The table lists the maximum atomic spin moments of 16 crystals of space group P6/mmm, calculated with PBE in FLEUR. Before these calculations, the crystal structures were relaxed with PBEsol. Only the mean atomic mass is taken from the formula. The calculations do not supply it.

```
crystal   mean atomic mass (u)  max. spin moment of an atom (μB)
PrNi2Si3                  57.1                             0.000
SmNi2Si3                  58.7                             5.475
Ni                        58.7                             0.678
TbYAl4                    59.3                             5.966
GdNi2Si3                  59.8                             6.907
MgGa6Co6                  61.2                             0.631
SrNi5                     63.5                             0.483
YCo5                      63.9                             1.536
HfMn6Ga6                  71.3                             1.405
LaCo5                     72.3                             1.515
EuAl3Ru2                  72.5                             6.636
GdCu5                     79.2                             6.985
TbYGa4                    87.8                             5.903
LuMn6Sn6                  93.6                             2.285
HfMn6Sn6                  93.9                             2.277
CeIr3B2                  123.1                             0.495
```

Sorting by maximum atomic spin moment does not sort the crystals by mean atomic mass in any clear way. Of these, GdCu5 has the largest maximum atomic spin moment (6.985 μB) and PrNi2Si3 the smallest maximum atomic spin moment (0.000 μB). The maximum atomic spin moment of TbYAl4, 5.966 μB, is close to that of TbYGa4, 5.903 μB. The mean atomic mass is not: 59.3 u for TbYAl4, 87.8 u for TbYGa4.